# Calculated effective electron mass, volume per atom, band gap and density for crystals that contain selenium

The table listed the effective electron mass, volume per atom, band gap and density of 10 crystals that contain selenium, calculated with r2SCAN+D4 in the unnamed plane-wave code.

| crystal | electron mass (mₑ) | volume per atom (Å³) | band gap (eV) | density (g/cm³) |
|---|---|---|---|---|
| In2TeSe (R3m) | 0.110 | 32.9 | 0.6 | 5.50 |
| Mg5SeS4 (R3m) | 0.267 | 23.1 | 3.5 | 2.36 |
| GaInSeS (P-6m2) | 0.181 | 25.6 | 1.2 | 4.80 |
| Cu8SeO3 (F-43m) | 0.668 | 15.0 | 1.0 | 5.87 |
| In6Te2SeS3 (Cm) | 0.147 | 30.4 | 0.8 | 5.10 |
| Cu8SeSO2 (F-43m) | 0.561 | 16.4 | 1.5 | 5.51 |
| Na2H6SeSO10 (P1) | 0.805 | 10.9 | 4.8 | 2.46 |
| In4TeSe2S (Pm) | 0.143 | 30.8 | 0.9 | 5.24 |
| Ga2AgAsSe2 (I-4m2) | 0.064 | 23.9 | 0.4 | 5.56 |
| AlAgSiTe2Se2 (C2) | 0.586 | 27.5 | 2.0 | 4.97 |

A larger effective electron mass mostly went together with a larger band gap. An exception was Cu8SeO3: its effective electron mass of 0.668 mₑ was larger than the 0.267 mₑ of Mg5SeS4, yet its band gap, 1.0 eV, was smaller than that of Mg5SeS4, 3.5 eV.